### Band gaps of crystals that contain selenium

12 crystals that contain selenium listed. Their band gaps were calculated with PBE+D3, run in SIESTA. Before these runs, all structures were relaxed with PBE+D3(BJ). Not computed: mean atomic mass. It is fixed by the formula.

```
crystal        structure  mean atomic mass (u)  band gap (eV)
Al8Se5S3              Pm                  44.2           1.17
GaSe            P6_3/mmc                  74.3           0.92
Sb2Se3              Pnma                  96.1           0.88
GaSe              P6_3mc                  74.3           0.87
Ga2TeSe            P-3m1                  86.5           0.46
InSe            P6_3/mmc                  96.9           0.42
Bi2Sb2Te2Se3S         Pm                 118.6           0.27
Bi2Sb2Se5S            Pm                 108.8           0.22
Bi5SbTe5Se4           Cm                 141.4           0.21
Bi5SbTe8Se            Cm                 151.1           0.18
TeSe3             P3_121                  91.1           0.00
Te11Se                C2                 123.5           0.00
```

Where the mean atomic mass is higher, the band gap is mostly smaller. Bi2Sb2Te2Se3S is an exception with respect to TeSe3. Its mean atomic mass is higher (118.6 u against 91.1 u), but its band gap is larger (0.27 eV against 0.00 eV). Split the table. The 6 crystals that contain tellurium have a mean band gap of 0.19 eV. The remaining ones have 0.75 eV.